**Calculated band gap and effective hole mass for crystals of three elements**

The table lists 10 crystals of three elements together with their band gap and effective hole mass, as calculated with r2SCAN+D3(BJ) in VASP. For the geometry, we relied on structures relaxed earlier with PBEsol. The mean atomic mass needs no calculation, since the formula fixes it.

```
crystal  structure  band gap (eV)  mean atomic mass (u)  hole mass (mₑ)
ZnN2O6        Pa-3            3.8                    21           3.401
Li4SiO4       Cmcm            6.1                    13           2.671
Li4GeO4       Cmcm            5.0                    18           1.971
Li4SnO4       Cmcm            3.3                    23           1.644
CsInSe3     P2_1/c            1.8                    97           1.276
Mg6ZnS7       R-3m            2.5                    31           0.870
Al6GaN7        R3m            3.4                    24           0.730
Sn2IF3        Cmcm            2.6                    70           0.567
CdPbTe2       P3m1            0.9                   144           0.455
CsGeBr3        R3m            0.7                    89           0.064
```

As a rough rule here, the higher the mean atomic mass, the smaller the band gap. Compare CsInSe3 with CsGeBr3. The mean atomic mass is higher for CsInSe3 (97 u against 89 u), but the band gap of CsInSe3 is larger (1.8 eV against 0.7 eV). The 4 crystals that contain oxygen have a mean band gap of 4.5 eV, compared with 2.0 eV for the rest.